### Calculated density of states near the Fermi level and work function of films with (110) faces

The table below lists the density of states near the Fermi level and work function of 10 films with (110) faces, calculated with PBEsol in PySCF. Prior to the calculations, each structure was relaxed with PBE.

```
crystal,crystal structure,film,DOS within 0.2 eV of the Fermi level (states/eV per atom),work function (eV)
RuMo(110),CsCl type,6.6 Å,1.56,4.96
AlRu(110),CsCl type,10.6 Å,0.97,4.94
TaAlRu2(110),P4/mmm,8.8 Å,0.60,4.92
TaNb(110),–,"9 Å, Nb at the surface",1.20,4.89
TaMo(110),–,"9 Å, Mo at the surface",0.95,4.67
LaSb2(110),Cmce,6.7 Å,0.40,3.92
TiTa(110),–,"9 Å, Ti at the surface",1.69,3.90
LaPtGe(110),I4_1md,4.6 Å,0.57,3.09
SmCd(110),CsCl type,5.5 Å,3.05,2.83
Ca(110),fcc,5.9 Å,1.56,2.46
```

Density of states near the Fermi level and work function do not appear to be related in any clear way here. Work function ranges from 2.46 eV for Ca(110) up to 4.96 eV for RuMo(110). Mean work function: 4.94 eV for the 3 crystals that contain ruthenium, 3.68 eV for all others.